## Table of density of states near the Fermi level and change in volume per atom for point defects in crystals that contain tantalum

This page collects 16 point defects in crystals that contain tantalum together with their density of states near the Fermi level and change in volume per atom, which we calculated with PBEsol using VASP.

| crystal | crystal structure | defect | DOS within 0.4 eV of the Fermi level (states/eV per atom) | change in volume (%) |
|---|---|---|---|---|
| Ta2C | CdI2 type | B-doped, cell of 27 atoms | 0.31 | 0.5 |
| Ti2TaAl5 | P4/mmm | Nb-doped, cell of 32 atoms | 0.51 | 0.0 |
| TiTaAl4 | Amm2 | Zn-doped, cell of 36 atoms | 0.43 | -0.3 |
| TaNb3C4 | C2/m | 25% H | 0.31 | -2.0 |
| TaN | WC type | 25% Nb | 0.09 | 0.0 |
| TaNb2Al12Mo | Pmmm | 4.17% Ge | 0.33 | -0.1 |
| ScTaB4 | Pmmm | 6.25% P | 0.20 | 3.0 |
| TaNb4N5 | Amm2 | 20% Cl | 0.31 | 11.8 |
| TiTa2NbCo8 | P3m1 | 12.5% Al | 1.31 | 2.6 |
| HfTaN2 | P-6m2 | P-doped, cell of 36 atoms | 0.34 | 2.9 |
| TiTaC2 | R-3m | Zr-doped, cell of 28 atoms | 0.29 | 2.0 |
| Ti5TaAl2C4 | P3m1 | 25% Zn | 0.35 | -0.2 |
| TaNb2C3 | P-3m1 | V-doped, cell of 24 atoms | 0.36 | -1.4 |
| Ta | bcc | 3.12% Zr | 1.29 | 0.6 |
| Hf2Ta3NbC6 | P2/m | Mo-doped, cell of 24 atoms | 0.32 | -0.6 |
| Ti2TaNbSi4 | Pmmm | Al-doped, cell of 32 atoms | 0.52 | 0.4 |

In this table the density of states near the Fermi level and the change in volume per atom show no clear relation to each other. If we separate out the 3 crystals that contain nitrogen, their mean change in volume per atom is 4.9 %, against 0.3 % for the remainder of the table.